All entries are calculated values: the Young's modulus and maximum zone-centre phonon frequency without LO shift of 12 crystals of space group Pmmm, computed with MACE-MPA-0 using MACE.

```
crystal     Young's modulus (GPa)  max. phonon at Γ, no LO shift (cm⁻¹)
MnCoNiRu                   281.76                                 231.8
NbAlB4                     352.83                                 802.5
TiAlCoPt                   169.72                                 340.1
TiNb2VO8                   189.03                                 651.5
Al7Co                       81.84                                 383.4
Sr2MnInO5F                 162.34                                 757.2
Lu2CoRuC2                  173.08                                 856.9
Fe3Ni7Pt2                  263.67                                 261.1
Co2PtRuSi8                  93.39                                 361.0
VMn3O8                     190.62                                 539.5
HfTi2NbO8                  218.45                                 739.7
Fe3NiSi8                    87.50                                 327.1
```

The highest Young's modulus in the table belongs to NbAlB4 (352.83 GPa), the lowest Young's modulus to Al7Co (81.84 GPa). Within this set, the maximum zone-centre phonon frequency without LO shift gives no useful indication of the Young's modulus.